Minimum direct gap and volume per atom of crystals that contain cadmium from calculation

The following table gives calculated values of minimum direct gap and volume per atom for 7 crystals that contain cadmium. The calculations were carried out in GPAW at the revPBE+D3(BJ) level. The column giving the mean atomic mass is determined by the formula of each crystal rather than by the calculations.

\begin{tabular}{lrrrr}
\hline
crystal & structure & minimum direct gap (eV) & volume per atom (Å³) & mean atomic mass (u) \\
\hline
Cd4SeS3 & P-43m & 1.10 & 25.489 & 78.10 \\
CdTe & wurtzite & 0.93 & 33.833 & 120.00 \\
CdS & zinc blende & 1.27 & 24.690 & 72.23 \\
CdHgS2 & P-4m2 & 0.46 & 25.256 & 94.28 \\
MgCdSe2 & I-42d & 1.81 & 26.634 & 73.66 \\
MgCdTe2 & I-42d & 1.83 & 32.980 & 97.98 \\
K4CdP2 & R-3m & 1.19 & 34.891 & 47.25 \\
\hline
\end{tabular}

In the present set, the minimum direct gap varies without any clear dependence on the volume per atom. Splitting the table into the 3 crystals that contain sulfur and the rest, we obtain mean volume per atom values of 25.145 Å³ and 32.084 Å³, respectively. Cd4SeS3 and CdHgS2 have nearly the same volume per atom, 25.489 Å³ and 25.256 Å³, but clearly different values of minimum direct gap, namely 1.10 eV and 0.46 eV.